The table covers 7 crystals that contain tellurium. Its columns give the band gap and volume per atom, as calculated with r2SCAN in VASP 6.6.1.

| crystal | structure | band gap (eV) | volume per atom (Å³) |
|---|---|---|---|
| Ga2Au2TeS3 | C2 | 1.150 | 23.52 |
| Pb4TeSe3 | R-3m | 0.780 | 30.76 |
| Ge3Sb2Te3Se2S | Cm | 0.498 | 28.89 |
| Cd2HgTe2Se | Imm2 | 0.425 | 33.24 |
| Hg3PtTeSe3 | P4/mmm | 0.000 | 23.17 |
| Cu3SbTeS3 | Cm | 0.000 | 21.31 |
| Hg4TeSe3 | Pmm2 | 0.000 | 31.08 |

Of the crystals in the table, Cd2HgTe2Se has the largest volume per atom, at 33.24 Å³. Cu3SbTeS3 has the smallest, at 21.31 Å³. In this table, the band gap and the volume per atom show no clear relation. The mean volume per atom is 24.57 Å³ for the 3 crystals that contain sulfur. It is 29.56 Å³ for the rest.